## Calculated values for crystals of space group C2: Young's modulus, density and formation energy

Each of the 12 crystals of space group C2 in the table has been treated with SevenNet-l3i5 in SevenNet 0.13.0, and the Young's modulus, density and formation energy given there are the results of these calculations.

| crystal | Young's modulus (GPa) | density (g/cm³) | formation energy (eV/atom) |
|---|---|---|---|
| YTiTa2O8 | 124.07 | 7.275 | -2.97 |
| AlGa3Ag4Te8 | 35.18 | 5.529 | -0.31 |
| Hf2Ta3WC6 | 376.78 | 13.849 | -0.66 |
| Nb4AsP3 | 247.50 | 6.763 | -0.93 |
| CdAu10Sn | 28.61 | 16.188 | -0.07 |
| TaNb5Al4Mo6 | 194.35 | 8.358 | -0.24 |
| Cu3Au7 | 65.19 | 15.812 | 0.01 |
| MgZn3Ge4O12 | 86.89 | 4.741 | -1.70 |
| SiC3O8 | 167.89 | 2.918 | -1.29 |
| SiGeS2O2 | 52.42 | 2.773 | -1.28 |
| LiAl4Cu3O8 | 94.82 | 3.838 | -2.11 |
| HfTiSi3Ge | 174.63 | 6.815 | -0.50 |

The Young's modulus ranges from 28.61 GPa for CdAu10Sn to 376.78 GPa for Hf2Ta3WC6. In this set, knowing the Young's modulus of a crystal says little about its formation energy. Splitting the table, one finds a mean Young's modulus of 231.73 GPa among the 3 crystals that contain tantalum and of 105.90 GPa among the others.